Listed below are 7 crystals of space group P-43m together with their Debye temperature, Poisson's ratio and band gap, as calculated with PBEsol in the unnamed code.

| crystal | elastic Debye temperature (K) | Poisson's ratio | band gap (eV) |
|---|---|---|---|
| Hg4Te3S | 128 | 0.3830 | 0.00 |
| Lu3YNi4Sb4 | 326 | 0.2400 | 0.24 |
| Cd3HgTe4 | 153 | 0.3477 | 0.25 |
| MgBe7C4 | 1283 | 0.1839 | 0.89 |
| TaCu3Te4 | 204 | 0.2314 | 1.05 |
| TaCu3Se4 | 231 | 0.2401 | 1.55 |
| TaCu3S4 | 283 | 0.2432 | 1.88 |

Of the crystals in the table, Hg4Te3S has the highest Poisson's ratio, at 0.3830, and MgBe7C4 the lowest, at 0.1839. Crystals with a higher Debye temperature mostly show a lower Poisson's ratio, even if a few do not follow this pattern. One exception is TaCu3S4: its Debye temperature of 283 K is higher than that of TaCu3Te4 (204 K), but its Poisson's ratio, 0.2432, is higher than the 0.2314 of TaCu3Te4. The 3 crystals that contain tellurium have a mean Poisson's ratio of 0.3207, the others one of 0.2268. Along TaCu3S4 0.2432, TaCu3Se4 0.2401, TaCu3Te4 0.2314, in which one element descends its group of the periodic table, the Poisson's ratio goes down with every step.